The table gives shear modulus and maximum zone-centre phonon frequency without LO shift for 17 crystals of four elements, calculated with PET-OMat-S in UPET.

\begin{tabular}{lrrr}
\hline
crystal & structure & shear modulus (GPa) & max. phonon at Γ, no LO shift (cm⁻¹) \\
\hline
NiPd2PtGe2 & P-6m2 & 32.72 & 257 \\
MnFe6NiPt2 & P4mm & 62.77 & 269 \\
Mg3HgTe3Se & R3m & 12.70 & 269 \\
ScAlCdCu & F-43m & 33.69 & 279 \\
Cs2HfPCl & P-6m2 & 6.52 & 292 \\
MgZnCd2S4 & Pm & 20.47 & 323 \\
AlGa2SbAs2 & Cm & 35.12 & 338 \\
Mg4Hg4Se3S5 & R3m & 16.18 & 355 \\
Lu2FeRuSi2 & P-4m2 & 57.82 & 387 \\
Ti2PtWSi4 & Pm & 57.84 & 413 \\
VNi3Si3Ge & Pm & 51.22 & 424 \\
Cr2WMoN2 & P4mm & 134.97 & 558 \\
Ta2Nb2WC5 & Imm2 & 166.66 & 631 \\
Ta3Nb2VN6 & Pm & 216.67 & 647 \\
Li2NbBiO6 & R-3 & 69.89 & 725 \\
HfMoCN & P3m1 & 178.31 & 728 \\
BaHfAl2O6 & P4/mmm & 114.49 & 858 \\
\hline
\end{tabular}

On the whole, the maximum zone-centre phonon frequency without LO shift is higher where the shear modulus is higher. MnFe6NiPt2 and Mg4Hg4Se3S5 are an exception. The shear modulus of MnFe6NiPt2, 62.77 GPa, exceeds that of Mg4Hg4Se3S5, 16.18 GPa, yet the maximum zone-centre phonon frequency without LO shift of MnFe6NiPt2 is lower: 269 cm⁻¹ against 355 cm⁻¹. NiPd2PtGe2 and Cs2HfPCl give one more counter-example. With the higher shear modulus of the two, 32.72 GPa against 6.52 GPa, NiPd2PtGe2 still has the lower maximum zone-centre phonon frequency without LO shift: 257 cm⁻¹ against 292 cm⁻¹. Mean shear modulus: 176.65 GPa for the 3 crystals that contain nitrogen, 52.72 GPa for the rest.